Volume per atom and lattice parameter c for a set of crystals of space group P4_2/mcm that contain fluorine

We consider 14 crystals of space group P4_2/mcm that contain fluorine. Their volume per atom and lattice parameter c, given in the table, are results of PBE+U calculations carried out in VASP.

```json
[
  {"crystal": "RbVF6", "volume per atom (Å³)": 18.4, "c (Å)": 10.23},
  {"crystal": "KVF6", "volume per atom (Å³)": 16.8, "c (Å)": 9.93},
  {"crystal": "VAuF6", "volume per atom (Å³)": 14.2, "c (Å)": 9.40},
  {"crystal": "LaCoF6", "volume per atom (Å³)": 13.7, "c (Å)": 8.70},
  {"crystal": "NbCoF6", "volume per atom (Å³)": 12.5, "c (Å)": 8.54},
  {"crystal": "TaMnF6", "volume per atom (Å³)": 13.1, "c (Å)": 8.49},
  {"crystal": "TaFeF6", "volume per atom (Å³)": 12.7, "c (Å)": 8.48},
  {"crystal": "YNiF6", "volume per atom (Å³)": 12.2, "c (Å)": 8.45},
  {"crystal": "LaMnF6", "volume per atom (Å³)": 13.9, "c (Å)": 8.44},
  {"crystal": "LuNiF6", "volume per atom (Å³)": 11.7, "c (Å)": 8.26},
  {"crystal": "YCoF6", "volume per atom (Å³)": 12.3, "c (Å)": 8.23},
  {"crystal": "VFeF6", "volume per atom (Å³)": 11.1, "c (Å)": 8.08},
  {"crystal": "LuCoF6", "volume per atom (Å³)": 11.7, "c (Å)": 8.04},
  {"crystal": "YMnF6", "volume per atom (Å³)": 12.4, "c (Å)": 7.96}
]
```

A general tendency may be observed here: the larger the volume per atom, the larger, as a rule, the lattice parameter c. One exception is LaMnF6. Its volume per atom of 13.9 Å³ exceeds the 12.5 Å³ of NbCoF6, while its lattice parameter c, at 8.44 Å, is smaller than that of NbCoF6, at 8.54 Å.